## Summary of density of states near the Fermi level and Young's modulus in crystals of space group I4/mmm

The table lists the density of states near the Fermi level and Young's modulus of 9 crystals of space group I4/mmm, calculated with PBEsol in VASP 6.6.1.

\begin{tabular}{lrr}
\hline
crystal & DOS within 0.2 eV of the Fermi level (states/eV per atom) & Young's modulus (GPa) \\
\hline
YCo2B2 & 0.33 & 276.96 \\
Ti2NbCN2 & 0.34 & 502.58 \\
TiNb2CN2 & 0.38 & 423.21 \\
VSi2 & 0.40 & 327.99 \\
TaAs2 & 0.44 & 231.78 \\
SrPd2Ge2 & 0.56 & 89.88 \\
Ti4CN2 & 0.59 & 343.54 \\
ScNi2Ge2 & 0.77 & 116.99 \\
Rb & 0.88 & 2.61 \\
\hline
\end{tabular}

The highest density of states near the Fermi level in the table belongs to Rb (0.88 states/eV per atom), the lowest to YCo2B2 (0.33 states/eV per atom). Crystals with a higher Young's modulus tend to have a lower density of states near the Fermi level. TiNb2CN2 runs against this trend: its Young's modulus is higher than that of YCo2B2 (423.21 GPa against 276.96 GPa), yet its density of states near the Fermi level, at 0.38 states/eV per atom, is higher than the 0.33 states/eV per atom of YCo2B2.